Computed minimum direct gap, electron affinity and ionisation energy for films that contain nitrogen

This table covers 6 films that contain nitrogen. The minimum direct gap, electron affinity and ionisation energy shown for each were computed with HSE06@PBE, and the runs were done in GPAW 26.7.0. We took the structures as relaxed with PBEsol and did not relax them again.

```
crystal         crystal structure    film  minimum direct gap (eV)  electron affinity (eV)  ionisation energy (eV)
AlGaPN(010)                    Cm   8.7 Å                      1.7                     3.6                     5.3
TaNO(010)                  P2_1/c   5.0 Å                      1.7                     2.3                     4.0
InAlN2(11-20)                P3m1   5.0 Å                      1.8                     4.2                     6.0
AlGa2N3(11-20)               P3m1   9.5 Å                      3.2                     3.4                     6.6
ZnSiN2(100)                Pna2_1   7.9 Å                      3.5                     3.1                     6.6
NaN3(100)                    C2/m  17.7 Å                      5.4                     0.9                     6.3
```

The ionisation energy and the minimum direct gap tend to move in the same direction here, so crystals with a higher ionisation energy generally have a larger minimum direct gap. The trend does not hold for AlGa2N3(11-20) and NaN3(100). With 6.6 eV against 6.3 eV, AlGa2N3(11-20) has the higher ionisation energy, and still its minimum direct gap, at 3.2 eV, is smaller than that of NaN3(100), at 5.4 eV. The 3 crystals that contain aluminium have a mean minimum direct gap of 2.2 eV, and the others one of 3.5 eV.